The following table brings together 6 films that contain sulfur, with band gap, ionisation energy and electron affinity for each, as calculated with revPBE in the program SIESTA. All values refer to crystal structures that were relaxed beforehand with PBEsol.

\begin{tabular}{lrrrrr}
\hline
crystal & crystal structure & film & band gap (eV) & ionisation energy (eV) & electron affinity (eV) \\
\hline
Si5S2O8(10-10) & – & 7 Å, S at the surface & 1.28 & 6.362 & 5.083 \\
Zr2SO3(100) & – & 10 Å, S at the surface & 1.42 & 6.403 & 4.982 \\
Hf2SN2(11-20) & P6\_3/mmc & 3.6 Å & 1.16 & 5.166 & 4.009 \\
Cd3TeSeS(11-20) & P3m1 & 8.7 Å & 1.71 & 5.483 & 3.776 \\
CdHgTeS(11-20) & R3m & 6.6 Å & 1.55 & 5.191 & 3.637 \\
CaFeSO(11-20) & P6\_3mc & 3.7 Å & 0.48 & 3.532 & 3.048 \\
\hline
\end{tabular}

The electron affinity spans a range from 3.048 eV for CaFeSO(11-20) up to 5.083 eV for Si5S2O8(10-10). In most cases, the crystals with the larger electron affinity are also the ones with the higher ionisation energy. Si5S2O8(10-10) and Zr2SO3(100) go against the tendency: Si5S2O8(10-10) has the larger electron affinity of the two (5.083 eV against 4.982 eV), while its ionisation energy is lower (6.362 eV against 6.403 eV).